Using tblite with GFN1-xTB, we calculated the density and mean nearest-neighbour distance of 13 crystals that contain antimony, and the results are collected in the table.

| crystal | structure | density (g/cm³) | mean nearest-neighbour distance (Å) |
|---|---|---|---|
| B4SbAs2P | R3m | 5.278 | 2.031 |
| Al8SbP7 | R3m | 2.637 | 2.399 |
| Al6Ga2SbP7 | Cm | 3.012 | 2.400 |
| Al2Ga2SbAs2P | Amm2 | 4.378 | 2.425 |
| Al2Ga2SbAs2P | Ama2 | 4.386 | 2.431 |
| Al2GaInSbAsP2 | Cm | 4.492 | 2.436 |
| Ga5SbP4 | Imm2 | 4.182 | 2.452 |
| Al5Ga2Sb2As5 | R3m | 4.484 | 2.462 |
| Ga2In2SbP3 | P3m1 | 4.746 | 2.520 |
| In5SbAsP3 | R3m | 5.093 | 2.610 |
| In4SbAsP2 | I-42m | 5.213 | 2.621 |
| In4SbAs2P | P-42m | 5.425 | 2.631 |
| In7SbAs6 | I-4m2 | 5.617 | 2.651 |

Mean nearest-neighbour distance and density tend to rise together here: where the mean nearest-neighbour distance is larger, the density is usually higher too. Ga5SbP4 and B4SbAs2P run against this tendency: Ga5SbP4 has the larger mean nearest-neighbour distance of the two (2.452 Å against 2.031 Å), yet its density is lower (4.182 g/cm³ against 5.278 g/cm³).

The 9 crystals that contain arsenic have a mean density of 4.930 g/cm³, the others one of 3.644 g/cm³. At 5.617 g/cm³, the density of In7SbAs6 is the highest listed. Al8SbP7 sits at the other end with 2.637 g/cm³.